## Computed lattice parameter a, Debye temperature and shear modulus for crystals with the cubic perovskite structure

Below are lattice parameter a, Debye temperature and shear modulus of 15 crystals with the cubic perovskite structure, calculated with MACE-MPA-0 using MACE 0.3.16.

```
crystal  a (Å)  elastic Debye temperature (K)  shear modulus (GPa)
RbNbO3    4.10                            607               106.32
SrSnO3    4.11                            515                85.53
SrGeO3    3.85                            651               120.08
MgPbO3    4.17                            380                49.38
SrPbO3    4.29                            373                57.46
TiGeO3    3.89                            521                59.93
GeSiO3    3.62                            737               114.59
SrTiO3    3.94                            668               108.26
CaNbO3    4.04                            538                65.92
AlRuO3    3.66                            579                82.67
SrTaO3    4.06                            424                71.36
CsSnCl3   5.63                            184                11.16
CaTiO3    3.89                            747               101.17
YBO3      3.50                            817               146.82
CsGeBr3   5.63                            182                13.56
```

SrGeO3 3.85 Å, SrSnO3 4.11 Å, SrPbO3 4.29 Å: the lattice parameter a increases at each step down the group. The Debye temperature and the lattice parameter a tend to move in opposite directions: higher Debye temperature, smaller lattice parameter a. RbNbO3 breaks the pattern relative to TiGeO3, with a higher Debye temperature (607 K vs 521 K) but a larger lattice parameter a (4.10 Å vs 3.89 Å).